Crystals with the rock-salt structure: maximum zone-centre phonon frequency without LO shift, lattice parameter a and density

Below are 18 crystals with the rock-salt structure. For each one the maximum zone-centre phonon frequency without LO shift, lattice parameter a and density were calculated with PET-OMat-S, using UPET.

| crystal | max. phonon at Γ, no LO shift (cm⁻¹) | a (Å) | density (g/cm³) |
|---|---|---|---|
| TiC | 465.56 | 4.337 | 4.9 |
| ZnO | 211.38 | 4.341 | 6.6 |
| HfN | 474.82 | 4.534 | 13.7 |
| HfC | 367.90 | 4.644 | 12.6 |
| AgF | 164.94 | 5.020 | 6.7 |
| LaO | 310.11 | 5.161 | 7.5 |
| TiAs | 258.50 | 5.194 | 5.8 |
| KF | 168.22 | 5.421 | 2.4 |
| ScSe | 227.07 | 5.482 | 5.0 |
| PdTe | 129.06 | 5.593 | 8.9 |
| YP | 220.44 | 5.672 | 4.4 |
| NdSe | 176.94 | 5.981 | 6.9 |
| MgSn | 201.90 | 5.997 | 4.4 |
| LiI | 120.35 | 6.017 | 4.1 |
| LuTe | 142.32 | 6.043 | 9.1 |
| LaTe | 146.21 | 6.483 | 6.5 |
| PbBi | 58.90 | 6.512 | 10.0 |
| EuTe | 105.66 | 6.554 | 6.6 |

There is no clear connection between the lattice parameter a and the density in these data. The density ranges from 2.4 g/cm³ for KF to 13.7 g/cm³ for HfN. LiI and LuTe have nearly the same lattice parameter a, 6.017 Å and 6.043 Å. Their density differs clearly: 4.1 g/cm³ against 9.1 g/cm³.